**Calculated outward shift of the neighbours, density of states near the Fermi level and maximum shift of a host atom of point defects in crystals that contain platinum**

We calculated the outward shift of the neighbours, density of states near the Fermi level and maximum shift of a host atom of 10 point defects in crystals that contain platinum with PBEsol, using the unnamed code, and collected the results in this table.

| crystal | crystal structure | defect | mean outward shift of neighbours (Å) | DOS within 0.4 eV of the Fermi level (states/eV per atom) | max. shift of a host atom (Å) |
|---|---|---|---|---|---|
| PdPtGe | Pm | Pt-on-Pd antisite (site 3 of 3), cell of 27 atoms | 0.0 | 0.221 | 0.04 |
| Pd5PtSi3 | Amm2 | Pd vacancy (site 1 of 3), cell of 35 atoms | −0.1 | 0.223 | 0.20 |
| NiPtSi2 | Pm | Ni vacancy (site 2 of 3), cell of 23 atoms | −0.1 | 0.307 | 0.09 |
| PdPtGe2 | P2_1 | Pt-on-Pd antisite, cell of 32 atoms | 0.0 | 0.326 | 0.05 |
| HfPtSi2 | Pmn2_1 | Hf-on-Pt antisite, cell of 32 atoms | 0.1 | 0.346 | 1.00 |
| Al4CuPt | R-3m | Pt-on-Al antisite (10-fold site), cell of 24 atoms | 0.0 | 0.357 | 0.13 |
| Zr2PtIr3Si4 | P-4m2 | Zr-on-Ir antisite (4-fold site), cell of 40 atoms | 0.2 | 0.373 | 0.21 |
| LaPt3Si | P4mm | Si vacancy, cell of 29 atoms | −0.1 | 0.401 | 0.20 |
| NiPtMo | Imm2 | Mo-on-Ni antisite, cell of 27 atoms | 0.0 | 0.721 | 0.05 |
| Mn2Ni3Pt3 | P4mm | Ni-on-Pt antisite (next to 4 Mn, 4 Ni and 4 Pt), cell of 32 atoms | 0.0 | 0.929 | 0.06 |

The highest density of states near the Fermi level in the table belongs to the Ni-on-Pt antisite in Mn2Ni3Pt3, at 0.929 states/eV per atom, and the lowest density of states near the Fermi level belongs to the Pt-on-Pd antisite in PdPtGe, at 0.221 states/eV per atom. For this set, the density of states near the Fermi level and the outward shift of the neighbours look largely unrelated.